# Computed volume per atom and Young's modulus of selected crystals that contain iodine

Calculations with MACE-MPA-0+D3(BJ) in MACE supplied the volume per atom and Young's modulus shown below for 13 crystals that contain iodine. The column of mean atomic mass is fixed by the formula of each crystal and is not a computed result.

```
crystal                    volume per atom (Å³)  Young's modulus (GPa)  mean atomic mass (u)
TlPbI3 (cubic perovskite)                 47.74                  15.88                 158.5
Cd2PbI6 (R3m)                             37.09                  20.09                 132.6
La2GeI2 (R-3m)                            36.10                  33.18                 120.8
K2PtI4 (P4/mmm)                           41.51                  16.84                 111.6
LaYGeI2 (R3m)                             33.87                  39.92                 110.8
Ba2I2O (Cmmm)                             34.51                  24.46                 108.9
K2PtI2Br2 (Cmmm)                          36.34                  18.48                  98.1
MnPbI2Cl2 (P2/m)                          32.33                  25.05                  97.8
La2I3Cl3 (Amm2)                           31.84                  36.49                  95.6
LaIO (P4/nmm)                             25.35                  66.54                  93.9
NiIBr (R3m)                               25.79                  30.71                  88.5
RbK5I6 (C2/m)                             43.81                  16.57                  86.9
Be4I5Br3 (P1)                             31.05                  19.17                  75.9
```

At one end of the range stands LaIO, with a Young's modulus of 66.54 GPa. At the other stands TlPbI3, with 15.88 GPa. The Young's modulus and the volume per atom broadly move in opposite directions: where the former is higher, the latter is usually smaller. One exception is La2GeI2: its Young's modulus of 33.18 GPa is higher than the 19.17 GPa of Be4I5Br3, but its volume per atom, 36.10 Å³, is larger than that of Be4I5Br3, 31.05 Å³. Another exception concerns LaYGeI2 and NiIBr. Of the two, LaYGeI2 has the higher Young's modulus, 39.92 GPa as opposed to 30.71 GPa, whereas its volume per atom is larger: 33.87 Å³ for LaYGeI2 and 25.79 Å³ for NiIBr. Averaged over the 4 crystals that contain lanthanum, the Young's modulus is 44.03 GPa. The remaining crystals average 20.81 GPa.